## Band gaps for a set of crystals that contain gallium

For 18 crystals that contain gallium, the following table gives the band gaps as calculated with HSE06 in VASP. A relaxation with r2SCAN provides the crystal structures used here. The mean atomic mass is given by the formula and is not a calculated result.

\begin{tabular}{lrrr}
\hline
crystal & structure & band gap (eV) & mean atomic mass (u) \\
\hline
AlGa3As2N2 & Cmm2 & 0.00 & 51.75 \\
GaAlP2 & Cm & 2.33 & 39.66 \\
AlGa2InP4 & P-42m & 2.24 & 50.64 \\
GaS & Pnnm & 2.66 & 50.89 \\
AlGaCo2 & Heusler & 0.00 & 53.64 \\
Ga7Pd3 & Im-3m & 0.00 & 80.73 \\
GaIn2As2N & I-4m2 & 0.00 & 77.20 \\
NaGaS2 & I-42d & 3.83 & 39.21 \\
Al5GaN6 & P31m & 5.19 & 24.06 \\
Al3Ga2As5 & I-4m2 & 1.99 & 59.50 \\
GaInAs2 & I-42d & 0.81 & 83.60 \\
AlGaIn2N4 & Cm & 1.83 & 47.80 \\
Al2GaIn2Sb5 & R3m & 0.62 & 96.21 \\
Sc3GaN4 & P-6m2 & 2.45 & 32.58 \\
LaGaO3 & R-3c & 5.50 & 51.33 \\
Ga4GeSb2Te & Cm & 0.29 & 90.33 \\
Sc6GaInN8 & C2 & 1.95 & 35.40 \\
AlGa2InAs4 & P-4m2 & 1.27 & 72.62 \\
\hline
\end{tabular}

In most cases, a crystal with a larger band gap has a lower mean atomic mass. Compared with Sc6GaInN8, LaGaO3 has a larger band gap, 5.50 eV against 1.95 eV, but a mean atomic mass that is higher, 51.33 u against 35.40 u.